For 9 crystals of space group Pm-3m, the density and mean nearest-neighbour distance were calculated with r2SCAN using the unnamed plane-wave code, and the results are collected in the table below. Mean atomic masses are included for reference. They are fixed by the composition and do not come from the calculations.

| crystal | mean atomic mass (u) | density (g/cm³) | mean nearest-neighbour distance (Å) |
|---|---|---|---|
| Ca3GaO | 41.19 | 3.14 | 2.58 |
| Ga4PN3 | 43.99 | 6.39 | 2.25 |
| Ga4P3N | 48.23 | 5.30 | 2.47 |
| Sr3GaO | 69.72 | 4.31 | 2.77 |
| Lu3ZrN4 | 84.02 | 10.87 | 2.34 |
| LaHo3N4 | 86.22 | 9.23 | 2.49 |
| La4SeS3 | 91.35 | 5.77 | 2.97 |
| Ba3GaO | 99.54 | 5.17 | 2.94 |
| Sn | 118.71 | 6.90 | 3.06 |

The mean nearest-neighbour distance ranges from 2.25 Å for Ga4PN3 up to 3.06 Å for Sn. Taken as a whole, the table suggests that a higher mean atomic mass usually accompanies a larger mean nearest-neighbour distance. Ca3GaO and Lu3ZrN4 illustrate an exception: the mean nearest-neighbour distance of Ca3GaO (2.58 Å) is larger than that of Lu3ZrN4 (2.34 Å), but the mean atomic mass of Ca3GaO (41.19 u) is lower than that of Lu3ZrN4 (84.02 u). Along the series Ca3GaO 2.58 Å, Sr3GaO 2.77 Å, Ba3GaO 2.94 Å, in which a single element is replaced by the one below it in the same group, the mean nearest-neighbour distance rises at every step.